The table lists the density and formation energy of 8 crystals that contain platinum, which we calculate with LDA in VASP.

```
crystal,density (g/cm³),formation energy (eV/atom)
Mn2Fe5PtB4 (Pm),9.893,-0.347
NiPtTe2 (R3m),10.364,-0.250
PdPtRuSi3 (P4mm),10.118,-0.405
Mn3FePt12 (P4/mmm),18.706,-0.198
Cu3Ag2Pt (P4mm),12.515,-0.003
Al8Co6CuPt (Pmmm),7.419,-0.666
NiPtSi2 (Pmn2_1),9.698,-0.649
Pt2RhIr (P3m1),19.933,0.033
```

A higher formation energy tends to go with a higher density in this set. Mn2Fe5PtB4 and PdPtRuSi3 run against this tendency: Mn2Fe5PtB4 has the higher formation energy of the two (-0.347 eV/atom against -0.405 eV/atom), yet its density, 9.893 g/cm³, is lower than that of PdPtRuSi3, 10.118 g/cm³. LDA typically underestimates volumes a little, so the densities it yields are slightly high. The calculations do not tell whether each of these crystals can actually be made. Some of them exist only on paper.